The density, volume per atom and formation energy shown below were not measured but calculated, with PET-MAD-S 1.6 in UPET, for 16 crystals that contain tin. We should keep in mind that the mean atomic mass is fixed by the formula and is therefore not a calculated result.

\begin{tabular}{lrrrr}
\hline
crystal & density (g/cm³) & volume per atom (Å³) & mean atomic mass (u) & formation energy (eV/atom) \\
\hline
SnPb4Te5 (I4/mmm) & 7.60 & 34.6 & 158.55 & -0.4751 \\
Sn2Te3Se (Pm) & 5.93 & 32.7 & 116.53 & -0.1850 \\
Sn3Te2Se (C2/m) & 6.20 & 30.8 & 115.05 & -0.3185 \\
ZnSnSe2 (P-4m2) & 4.85 & 29.3 & 85.51 & -0.3963 \\
Hg2Sn2Te3Se (C2/m) & 7.82 & 29.2 & 137.55 & -0.2079 \\
Sn2Sb2Se5 (Cm) & 5.55 & 29.1 & 97.31 & -0.3058 \\
GeSn (zinc blende) & 5.46 & 29.1 & 95.67 & 0.0212 \\
Ge2Sn2Te3S (Pmmm) & 5.96 & 27.8 & 99.69 & -0.1362 \\
HfSn3TeSe2S5 (P1) & 5.31 & 25.6 & 81.71 & -0.7064 \\
Si4Ge3Sn (P3m1) & 4.10 & 22.7 & 56.12 & 0.0690 \\
SnP (rock salt) & 5.82 & 21.4 & 74.84 & 0.0047 \\
ZrTiPd2Sn2 (P-4m2) & 7.94 & 20.5 & 98.23 & -0.7255 \\
Si5Ge5SnC (Pm) & 4.32 & 20.3 & 52.86 & 0.2193 \\
Zr3Ta3Sn2 (Pmm2) & 10.79 & 20.3 & 131.74 & -0.2112 \\
Si2Sn3C3 (Pm) & 5.53 & 16.8 & 56.04 & 0.5905 \\
Cu2Sn (I4/mmm) & 8.72 & 15.6 & 81.93 & 0.1325 \\
\hline
\end{tabular}

As a rule of thumb for this table, a higher mean atomic mass mostly comes with a higher density, even if not every pair of crystals follows it. We should not expect the rule to hold for every pair. For Sn2Te3Se and Cu2Sn, the mean atomic mass values are 116.53 u and 81.93 u, so Sn2Te3Se has the higher one, but the density values are 5.93 g/cm³ and 8.72 g/cm³, and the density of Sn2Te3Se is lower. The heavier atoms of Sn2Te3Se would, on their own, make it denser than Cu2Sn. They are, however, spread over more space, 32.7 Å³ per atom compared with 15.6 Å³, and since density is mean atomic mass over volume per atom, this is why Sn2Te3Se ends up the less dense crystal. Of all the crystals listed, Zr3Ta3Sn2 has the highest density (10.79 g/cm³) and Si4Ge3Sn the lowest (4.10 g/cm³). Two crystals can be alike in one property and quite different in another. HfSn3TeSe2S5 and Cu2Sn have nearly the same mean atomic mass, 81.71 u and 81.93 u, but their density differs clearly, at 5.31 g/cm³ and 8.72 g/cm³. It can also help to split the table into groups. The 3 crystals that contain silicon have a mean density of 4.65 g/cm³, while the rest have a mean of 6.77 g/cm³.

A calculation of this kind does not reveal whether each crystal can be made in practice, and some of the crystals here exist only on paper.